For 7 arsenic-doped crystals that contain sulfur, the change in volume per atom, distance to the site's neighbours and gap between filled and empty levels given below were calculated with r2SCAN+D4 using the unnamed code.

| crystal | crystal structure | defect | change in volume (%) | mean distance to neighbours (Å) | gap between filled and empty levels (eV) |
|---|---|---|---|---|---|
| CuInS2 | I-42d | As-doped, cell of 32 atoms | 2.264 | 2.5926 | 0.572 |
| AlGaCu2S4 | I-42m | As-doped, cell of 32 atoms | 1.070 | 2.3498 | 0.000 |
| BaAl2Se2S2 | Cccm | As-doped, cell of 28 atoms | 0.794 | 2.4426 | 0.616 |
| CaCu2S2 | P-3m1 | As-doped, cell of 45 atoms | 0.788 | 2.3733 | 0.000 |
| Ga2S3 | Cc | As-doped, cell of 40 atoms | 0.743 | 2.4173 | 0.425 |
| GaS | R-3m | As-doped, +2.4% biaxial strain in the (0001) plane, cell of 64 atoms | -0.657 | 2.4097 | 0.000 |
| Bi2Te2S | R-3m | As-doped, cell of 35 atoms | -0.797 | 2.9628 | 0.683 |

With distances to the site's neighbours of 2.4173 Å and 2.4097 Å, As-doped Ga2S3 and As-doped GaS are almost equal in this respect. Their gaps between filled and empty levels, 0.425 eV and 0.000 eV, are not. The distance to the site's neighbours and the gap between filled and empty levels tend to rise together: a larger distance to the site's neighbours usually means a larger gap between filled and empty levels.

As-doped CuInS2 and As-doped BaAl2Se2S2 go against this tendency: As-doped CuInS2 has the larger distance to the site's neighbours (2.5926 Å against 2.4426 Å), yet its gap between filled and empty levels, 0.572 eV, is smaller than that of As-doped BaAl2Se2S2, 0.616 eV. Of the crystals listed, 3 contain gallium. Their mean gap between filled and empty levels is 0.142 eV, compared with 0.468 eV for the others.